Density and volume per atom for a set of crystals that contain tantalum

For 16 crystals that contain tantalum, the density and volume per atom were calculated with r2SCAN, using VASP 6.6.1. The values are given in the table below. The mean atomic mass is included for reference. It is obtained from the formula, not from the calculations.

<table>
<tr><th>crystal</th><th>structure</th><th>mean atomic mass (u)</th><th>density (g/cm³)</th><th>volume per atom (Å³)</th></tr>
<tr><td>Ti2TaSiC4</td><td>P3m1</td><td>44.10</td><td>5.774</td><td>12.684</td></tr>
<tr><td>TaAlO4</td><td>I4_1md</td><td>45.32</td><td>7.287</td><td>10.327</td></tr>
<tr><td>SrCaTa2O6</td><td>P4/mmm</td><td>58.56</td><td>7.494</td><td>12.975</td></tr>
<tr><td>Ta2O5</td><td>C2/c</td><td>63.13</td><td>8.714</td><td>12.030</td></tr>
<tr><td>TaAl2</td><td>Cmmm</td><td>78.30</td><td>8.174</td><td>15.906</td></tr>
<tr><td>TiTa2VC2</td><td>Pm</td><td>80.79</td><td>10.448</td><td>12.840</td></tr>
<tr><td>TaAlCo</td><td>Cmmm</td><td>88.95</td><td>10.507</td><td>14.059</td></tr>
<tr><td>ScTaGa2Ag2</td><td>Pmc2_1</td><td>96.85</td><td>9.287</td><td>17.317</td></tr>
<tr><td>Ta2W4CN5</td><td>P3m1</td><td>98.28</td><td>15.666</td><td>10.417</td></tr>
<tr><td>Ta3NbAsP3</td><td>Cm</td><td>100.45</td><td>10.297</td><td>16.198</td></tr>
<tr><td>TiTa</td><td>CsCl type</td><td>114.41</td><td>10.911</td><td>17.412</td></tr>
<tr><td>TaPd</td><td>CsCl type</td><td>143.69</td><td>14.368</td><td>16.606</td></tr>
<tr><td>TiTa4Mo</td><td>C2/m</td><td>144.60</td><td>13.743</td><td>17.472</td></tr>
<tr><td>Ta6SiSn</td><td>Pm-3</td><td>154.06</td><td>14.506</td><td>17.636</td></tr>
<tr><td>TaNbIr2</td><td>P4/mmm</td><td>164.57</td><td>17.205</td><td>15.884</td></tr>
<tr><td>TaW</td><td>P3m1</td><td>182.39</td><td>17.355</td><td>17.452</td></tr>
</table>

A higher density tends to go with a higher mean atomic mass in this table. Ta2W4CN5 and TiTa4Mo run against this tendency. Although Ta2W4CN5 has the higher density (15.666 g/cm³, compared with 13.743 g/cm³ for TiTa4Mo), its mean atomic mass of 98.28 u is lower than the 144.60 u of TiTa4Mo. Despite its heavier atoms, TiTa4Mo is less dense than Ta2W4CN5. Each atom of TiTa4Mo occupies more room (17.472 Å³ against 10.417 Å³), and because density equals mean atomic mass over volume per atom, this accounts for the difference. The 3 crystals that contain oxygen have a mean density of 7.832 g/cm³, the others one of 12.172 g/cm³. TaW is found to have the highest density in the table (17.355 g/cm³), while Ti2TaSiC4 has the lowest (5.774 g/cm³).